Elastic constant C33, shear modulus and longitudinal speed of sound across a set of crystals that contain titanium

We have now calculated the elastic constant C33, shear modulus and longitudinal speed of sound for 14 crystals that contain titanium, using MACE-MPA-0 in MACE 0.3.16, and the results are collected in the table.

```
crystal    structure  C33 (GPa)  shear modulus (GPa)  longitudinal speed of sound (km/s)
TiMoSiC       P6_3mc        193                 95.6                                 7.0
TiNb4C2N3      P-6m2        630                113.3                                 8.2
Ti3W3C2N4       P3m1        350                 80.7                                 6.0
TiAlPt2       P4/mmm        339                 76.7                                 4.8
TiWSi2Ge2       P4mm        313                 99.2                                 5.8
TiAlCu2         P4mm        156                 51.4                                 5.7
ZrTi5O6        P-62m        317                 62.1                                 6.8
TiAl3Pt2       P-3m1        252                 36.9                                 4.4
Ti2NbCN2        P3m1        447                161.7                                 8.9
Ti2MoN3        P-3m1        280                103.4                                 7.7
TiVCN           P4mm        445                164.0                                 9.4
ZrTiCrN3        P3m1        384                115.8                                 7.8
TiS           I4_1md        241                 80.2                                 7.8
TiAlCo          I4mm        154                 52.7                                 6.2
```

Where the longitudinal speed of sound is higher, the shear modulus is usually higher too. Compare ZrTi5O6 with TiWSi2Ge2. The longitudinal speed of sound is higher for ZrTi5O6 (6.8 km/s against 5.8 km/s), but the shear modulus of ZrTi5O6 is lower (62.1 GPa against 99.2 GPa).

The same happens with TiS and TiMoSiC. At 7.8 km/s, TiS has the higher longitudinal speed of sound (7.0 km/s for TiMoSiC), and still its shear modulus of 80.2 GPa is lower than the 95.6 GPa found for TiMoSiC. If we take only the 4 crystals that contain aluminium, their mean longitudinal speed of sound is 5.3 km/s, while the rest of the table averages 7.5 km/s. None of the other crystals reaches the longitudinal speed of sound of TiVCN, which is 9.4 km/s, and none goes below that of TiAl3Pt2, which is 4.4 km/s.